Here are the calculated elastic constant C44 and longitudinal speed of sound of 15 crystals of three elements. Method: MACE-MPA-0, run in MACE.

```
crystal	C44 (GPa)	longitudinal speed of sound (km/s)
Na3BrCl2 (P-6m2)	3	3.6
BaLi4N2 (I4_1/amd)	13	4.9
ScInS2 (R3m)	16	4.1
Mg4TeSe3 (P-43m)	24	4.5
AlInBi2 (R-3m)	25	2.7
HfRuSi (half-Heusler)	41	4.8
HfTaC (P3m1)	43	4.5
PdPt3Sb8 (R-3)	47	3.8
Sr2AlO4 (I4/mmm)	51	6.0
NbCuO3 (R-3c)	66	6.8
Nb6SiAs (Pm-3)	76	6.2
YGaN2 (P4/mmm)	76	6.7
Nb5SiC6 (P31m)	76	7.2
Li2HfN2 (P-3m1)	116	6.6
Mo2AsP (P-6m2)	142	6.8
```

Of all crystals here, Mo2AsP has the highest elastic constant C44 (142 GPa) and Na3BrCl2 the lowest elastic constant C44 (3 GPa). The elastic constant C44 and the longitudinal speed of sound mostly go together: a higher elastic constant C44 usually means a higher longitudinal speed of sound. Not all crystals follow this. PdPt3Sb8 has a higher elastic constant C44 than BaLi4N2, 47 GPa against 13 GPa. Its longitudinal speed of sound, 3.8 km/s, is still lower than the 4.9 km/s of BaLi4N2.